This table covers 19 films that contain zinc. Their minimum direct gap, electron affinity and ionisation energy come from LDA calculations run in SIESTA. The crystal structures were relaxed beforehand with PBEsol.

| crystal | crystal structure | film | minimum direct gap (eV) | electron affinity (eV) | ionisation energy (eV) |
|---|---|---|---|---|---|
| ZnCdO2(11-20) | P3m1 | 10.1 Å | 0.8 | 5.17 | 5.921 |
| ZnGeP2(110) | I-42d | 7.7 Å | 1.0 | 4.76 | 5.333 |
| Zn2Cd3Se2S3(11-20) | R3m | 8.1 Å | 1.9 | 4.28 | 6.154 |
| ZnWO4(001) | P2/c | 4.9 Å | 3.8 | 4.15 | 7.964 |
| Mg3Zn2O5(100) | C2/m | 8.7 Å | 0.2 | 4.07 | 4.253 |
| ZnTe(10-10) | P6_3mc | 11.1 Å | 1.4 | 3.95 | 5.325 |
| Zn4TeSe2S(11-20) | P3m1 | 10.0 Å | 1.8 | 3.78 | 5.603 |
| TiZnO3(0001) | R-3 | 18.4 Å | 3.1 | 3.52 | 6.640 |
| Zn3BeSeS3(11-20) | R3m | 9.4 Å | 2.7 | 3.49 | 6.011 |
| Zn5Se2S3(11-20) | R3m | 7.7 Å | 2.7 | 3.45 | 6.125 |
| ZnCdSeS(11-20) | P3m1 | 4.0 Å | 2.8 | 3.43 | 6.229 |
| MgZnO2(001) | I4_1/amd | 4.3 Å | 2.8 | 3.43 | 4.950 |
| Zn3SeS2(11-20) | R3m | 7.7 Å | 2.7 | 3.42 | 6.120 |
| ZnSiN2(010) | Pna2_1 | 15.6 Å | 3.1 | 3.40 | 6.260 |
| ZrZnO3(11-20) | R3c | 7.9 Å | 3.3 | 3.26 | 6.524 |
| Zn4CdTe5(11-20) | R3m | 4.3 Å | 2.5 | 3.00 | 5.530 |
| MgZn2S3(11-20) | P3m1 | 3.9 Å | 3.2 | 2.99 | 6.236 |
| Zn2SeS(010) | Cm | 3.9 Å | 3.4 | 2.86 | 6.272 |
| BaSrZnAs2(11-20) | P3m1 | 4.4 Å | 0.3 | 2.43 | 2.692 |

The minimum direct gap ranges from 0.2 eV for Mg3Zn2O5(100) to 3.8 eV for ZnWO4(001). Where the ionisation energy is higher, the minimum direct gap is usually larger too. Zn2Cd3Se2S3(11-20) and MgZnO2(001) run against this tendency: Zn2Cd3Se2S3(11-20) has the higher ionisation energy (6.154 eV against 4.950 eV), yet its minimum direct gap is smaller, 1.9 eV against 2.8 eV. Zn2Cd3Se2S3(11-20) and Zn2SeS(010) have nearly the same ionisation energy, 6.154 eV and 6.272 eV, but clearly different minimum direct gaps: 1.9 eV and 3.4 eV.